For 15 elemental crystals, the table shows the volume per atom and density. These were obtained from BLYP calculations in VASP.

```
crystal  structure  volume per atom (Å³)  density (g/cm³)
W              bcc                  16.8            18.19
Lu             fcc                  29.8             9.75
Pb           Pm-3m                  37.4             9.20
Bi           Pm-3m                  37.9             9.15
Mo           Pm-3m                  18.5             8.60
Ni        P6_3/mmc                  11.4             8.53
Cu            C2/m                  12.8             8.27
Sn        P6_3/mmc                  30.8             6.41
Te            R-3m                  36.0             5.89
Ba          P6/mmm                  67.8             3.36
Mg          P6/mmm                  23.9             1.69
Al         diamond                  29.2             1.53
Rb            C2/c                  99.3             1.43
Mg           Fm-3m                  29.4             1.37
Mg           Pm-3m                  29.7             1.36
```

No clear link between the volume per atom and the density can be seen here. To obtain the density in g/cm³, the mean atomic mass in u is divided by the volume per atom in Å³. The result is then multiplied by 1.6605.

Of all crystals in the table, Rb has the largest volume per atom, at 99.3 Å³. The smallest volume per atom belongs to Ni, at 11.4 Å³. The volume per atom is almost equal for Lu (29.8 Å³) and Mg (Fm-3m) (29.4 Å³). The density, however, is 9.75 g/cm³ for Lu and 1.37 g/cm³ for Mg (Fm-3m).